### Calculated transverse speed of sound and lattice parameter a for a set of crystals with the cubic perovskite structure

For 11 crystals with the cubic perovskite structure, transverse speed of sound and lattice parameter a were calculated with LDA in GPAW 26.7.0 and are tabulated below.

```
crystal  transverse speed of sound (km/s)  a (Å)
CaGeO3                              5.158   3.71
BaGeO3                              4.232   3.88
PbTiO3                              3.497   3.89
RbNiF3                              3.102   3.96
BaSnO3                              3.759   4.08
CaTlCl3                             1.808   5.18
RbCaCl3                             2.376   5.22
CsCaCl3                             2.305   5.25
CsPbCl3                             1.563   5.51
CsPbBr3                             1.376   5.76
CsPbI3                              1.268   6.13
```

A larger lattice parameter a tends to go with a lower transverse speed of sound. BaSnO3 and PbTiO3 run against this trend. The lattice parameter a of BaSnO3 is larger (4.08 Å against 3.89 Å), but its transverse speed of sound is higher (3.759 km/s against 3.497 km/s).